## Films that contain aluminium: surface energy and mean nearest-neighbour distance

Using SevenNet 0.13.0 with SevenNet-0, the surface energy and mean nearest-neighbour distance of 11 films that contain aluminium were calculated, and they are listed in the following table.

```
crystal,crystal structure,film,surface energy (J/m²),mean nearest-neighbour distance (Å)
Ta2AlGa(110),Pmmm,7.0 Å,1.687,2.749
AlB2(11-20),P6/mmm,4.5 Å,1.639,1.907
Al2GaCo2(11-20),P3m1,8.0 Å,1.489,2.388
AlBN2(11-20),R3m,4.3 Å,1.379,1.569
ThAlRh(10-10),P-62m,6.1 Å,1.124,2.683
AlCuPt(010),Ima2,6.5 Å,1.077,2.421
Zn2Al3(001),C2/m,11.9 Å,0.513,2.759
AlGa2SbAs2(010),Imm2,8.3 Å,0.465,2.484
Al4SbAs2P(010),Cm,4.1 Å,0.455,2.407
Al3Ga2Sb5(11-20),R3m,8.8 Å,0.410,2.656
Al2GaAs3(001),Immm,11.2 Å,0.382,2.551
```

Among these crystals, the surface energy is highest for Ta2AlGa(110) (1.687 J/m²) and lowest for Al2GaAs3(001) (0.382 J/m²). The surface energy does not follow the mean nearest-neighbour distance in any clear way for these crystals.